Density and mean nearest-neighbour distance across crystals that contain antimony

This section reports the density and mean nearest-neighbour distance of 11 crystals that contain antimony. The values were computed at the PET-OMat-S level using UPET 0.3.1. The mean atomic mass is not a calculated result. It follows directly from the chemical formula.

```
crystal      structure  mean atomic mass (u)  density (g/cm³)  mean nearest-neighbour distance (Å)
Ga2SbP3          I-4m2                    59            4.095                                 2.45
NbSbC2          P6_3mc                    60            4.970                                 2.12
AlGa3Sb2P2        Pmm2                    68            4.457                                 2.49
KZnSb           P6_3mc                    75            3.447                                 2.95
VGe2Sb             R3m                    79            6.561                                 2.61
Li3SbTe4          Pmm2                    82            4.104                                 2.71
AlGa4Sb3As2        R3m                    82            4.936                                 2.57
CoSb3             Im-3                   106            7.444                                 2.54
NaScBi2Sb2          Pm                   122            6.982                                 3.13
MnPdBiSb          P3m1                   123            9.228                                 2.75
Ga2Pt3Sb2         C2/m                   138           11.233                                 2.59
```

The density ranges from 3.447 g/cm³ for KZnSb to 11.233 g/cm³ for Ga2Pt3Sb2. The table shows a tendency for the density to grow as the mean atomic mass grows.

Li3SbTe4 and NbSbC2 run against this tendency. Li3SbTe4 has the higher mean atomic mass (82 u against 60 u), yet its density is lower (4.104 g/cm³ against 4.970 g/cm³). The density of Li3SbTe4 is lower than that of NbSbC2 despite its heavier atoms. The explanation lies in the volume per atom. For Li3SbTe4 it is 33.03 Å³, and for NbSbC2 it is 19.94 Å³. Density is the mean atomic mass divided by this volume, so the larger volume of Li3SbTe4 accounts for the difference.